## The static permittivity, density and refractive index of crystals that contain oxygen

Calculations with PBEsol in VASP 6.6.1 provided the static permittivity, density and refractive index of 13 crystals that contain oxygen, which are listed in the table below.

```
crystal,static relative permittivity,density (g/cm³),long-wavelength refractive index
PbTiO3 (Amm2),202,8.15,2.75
Ba2NaReO6 (Fm-3m),24,6.76,2.13
KNa2LiO2 (I4mm),21,2.10,1.79
La2O3 (P6/mmm),20,4.84,1.93
ScAuO2 (P6_3/mmc),15,8.36,2.75
MgCdSn2O6 (R3),12,6.43,2.09
Lu2VPO8 (I-4m2),11,6.40,1.99
InPO4 (Cmcm),9,4.76,1.80
K2O (antifluorite),9,2.45,1.79
K2TeO3 (P-3),7,3.53,1.71
Mg3CdO4 (P-43m),7,4.01,1.91
LiClO4 (P4_2/nmc),6,2.05,1.45
SO2 (P4_12_12),5,1.78,1.59
```

Of all entries, PbTiO3 shows the highest static permittivity and SO2 the lowest, with values of 202 and 5. The static permittivity and the refractive index tend to rise together: where the static permittivity is higher, the refractive index is mostly higher too. The trend does not hold for KNa2LiO2 and Lu2VPO8. Although the static permittivity of KNa2LiO2 is higher, at 21 compared with 11, its refractive index is lower: 1.79 against 1.99.